Listed here are the formation energies of 19 crystals of space group R3m that contain tin, as obtained from PBEsol calculations run in VASP 6.6.1. The mean atomic mass in the table is not a result of the calculations. It follows directly from the formula.

```
crystal	formation energy (eV/atom)	mean atomic mass (u)
Hf2CoAuSn2	-0.59	142
Sn2Pb3Se3S2	-0.50	116
Li4NiHg2Sn	-0.36	76
CoPt3Sn4	-0.30	140
MgSnAsP	-0.17	62
Si7SnC8	-0.07	26
Si8GeSnC10	-0.03	27
TaSi8SnC10	-0.02	32
Sc2Al2SnC2	0.02	41
NiCu4AgSn2	0.02	82
Ge7Sn3	0.05	86
SiGe4Sn5	0.08	91
Si3Ge5Sn2	0.08	68
Si3Ge3Sn2	0.10	67
Si3Ge4Sn3	0.10	73
MnZn4Sn	0.17	73
Si6SnPb	0.21	62
Ge2Sn3PbC2	0.69	92
SiSn2C2	1.00	58
```

The formation energy ranges from -0.59 eV/atom for Hf2CoAuSn2 to 1.00 eV/atom for SiSn2C2. Sorting the crystals by mean atomic mass does not bring the formation energy into any recognisable order. Averaged over the 6 crystals that contain carbon, the formation energy is 0.27 eV/atom. The remaining crystals give a mean of -0.09 eV/atom.